## The electron affinity, ionisation energy, surface energy relative to the bulk and H2 and band gap of films with (100) faces

The table below lists the electron affinity, ionisation energy, surface energy relative to the bulk and H2 and band gap of 6 films with (100) faces, all calculated with PBEsol in GPAW.

| crystal | crystal structure | film | electron affinity (eV) | ionisation energy (eV) | surface energy against bulk and H2 (J/m²) | band gap (eV) |
|---|---|---|---|---|---|---|
| GeSn(100) | Pmna | 6.4 Å, H-capped | 3.8 | 4.629 | 0.36 | 0.84 |
| SiGe(100) | Imm2 | 5.9 Å, H-capped | 3.3 | 4.698 | 0.26 | 1.40 |
| Si3Ge(100) | Fmm2 | 7.8 Å, H-capped | 3.6 | 4.775 | 0.24 | 1.21 |
| SiSn(100) | Pmm2 | 14.7 Å, H-capped | 3.7 | 4.407 | 0.21 | 0.73 |
| Si5Sn(100) | I-4m2 | 7.9 Å, H-capped | 3.7 | 4.458 | 0.19 | 0.76 |
| Si2Sn(100) | Imma | 8.1 Å, H-capped | 3.8 | 4.493 | 0.15 | 0.66 |

On the whole, the band gap rises with the ionisation energy. The trend does not hold for Si3Ge(100) and SiGe(100). Although the ionisation energy of Si3Ge(100) is higher (4.775 eV versus 4.698 eV), its band gap (1.21 eV) is smaller than that of SiGe(100) (1.40 eV). The ionisation energy ranges from 4.407 eV for SiSn(100) to 4.775 eV for Si3Ge(100). The mean ionisation energy is 4.701 eV among the 3 entries that contain germanium and 4.453 eV among those that do not.